Ionisation energy and electron affinity of sheets that contain sulfur

The table below lists ionisation energy and electron affinity for 10 sheets that contain sulfur. All values are calculated, using HSE06@PBE in GPAW 26.7.0. Before these runs, the structures were relaxed with a different method, PBE.

\begin{tabular}{lrr}
\hline
crystal & ionisation energy (eV) & electron affinity (eV) \\
\hline
Hf2SeS3 & 6.53 & 4.731 \\
Ga2S3 & 7.09 & 5.848 \\
PbSnS2 & 4.79 & 3.140 \\
Pb4S3O & 4.45 & 2.909 \\
SiGeSn2Se4S4 & 6.54 & 5.547 \\
PtSn2Se2S4 & 6.78 & 4.651 \\
MoSeS & 5.69 & 3.685 \\
Pt2SnS6 & 7.06 & 4.229 \\
Sb4Se3S3 & 5.60 & 4.102 \\
Bi4Se3S3 & 6.19 & 4.328 \\
\hline
\end{tabular}

Ionisation energy and electron affinity tend to go together. Where the ionisation energy is higher, the electron affinity is usually larger too. Hf2SeS3 and Pt2SnS6 are a counterexample. With 7.06 eV against 6.53 eV, Pt2SnS6 has the higher ionisation energy. But its electron affinity is smaller: 4.229 eV, against 4.731 eV for Hf2SeS3. For Pt2SnS6 the ionisation energy is 7.06 eV, for Ga2S3 it is 7.09 eV, so nearly the same. The electron affinity is 4.229 eV for Pt2SnS6 but 5.848 eV for Ga2S3. The electron affinity ranges from 2.909 eV for Pb4S3O to 5.848 eV for Ga2S3.